# Table of calculated band gap and electron affinity: films with (010) faces that contain phosphorus

For 12 films with (010) faces that contain phosphorus, the band gap and electron affinity were calculated with HSE06 using VASP 6.6.1, and the results are given in the table. The crystal structures had previously been relaxed with r2SCAN.

| crystal | crystal structure | film | band gap (eV) | electron affinity (eV) |
|---|---|---|---|---|
| AlGa3PN3(010) | Cm | 6.7 Å | 2.67 | 3.27 |
| MgGeP2(010) | Pna2_1 | 16.3 Å | 2.10 | 3.80 |
| Al3GaIn2As3P3(010) | Cm | 12.1 Å | 1.86 | 3.81 |
| AlGaIn2P4(010) | Cm | 10.0 Å | 1.79 | 4.02 |
| Al5SbAs2P2(010) | Imm2 | 8.1 Å | 1.34 | 4.01 |
| Al4Sb2AsP(010) | Cm | 10.4 Å | 1.14 | 4.26 |
| In3SbP2(010) | Imm2 | 12.9 Å | 1.12 | 3.84 |
| In3SbAsP(010) | Imm2 | 6.6 Å | 0.80 | 4.26 |
| OsP2(010) | Pnnm | 8.8 Å | 0.70 | 4.97 |
| In5AsP3N(010) | Imm2 | 6.1 Å | 0.70 | 4.46 |
| AlIn2SbP2(010) | Imm2 | 6.4 Å | 0.40 | 4.56 |
| TaNbP2(010) | Pc | 14.1 Å | 0.22 | 3.81 |

Crystals with a larger electron affinity tend to have a smaller band gap. One deviation is seen for Al4Sb2AsP(010) compared with TaNbP2(010): the electron affinity is larger for Al4Sb2AsP(010) (4.26 eV) than for TaNbP2(010) (3.81 eV), whereas the band gap of Al4Sb2AsP(010) (1.14 eV) is larger than that of TaNbP2(010) (0.22 eV). Nearly matching electron affinities (3.80 eV and 3.81 eV) are found for MgGeP2(010) and TaNbP2(010), yet their band gaps of 2.10 eV and 0.22 eV are clearly distinct. A mean electron affinity of 3.70 eV is obtained for the 3 crystals that contain gallium, and one of 4.22 eV for the rest. The largest electron affinity in the table is found for OsP2(010) (4.97 eV), and the smallest electron affinity for AlGa3PN3(010) (3.27 eV).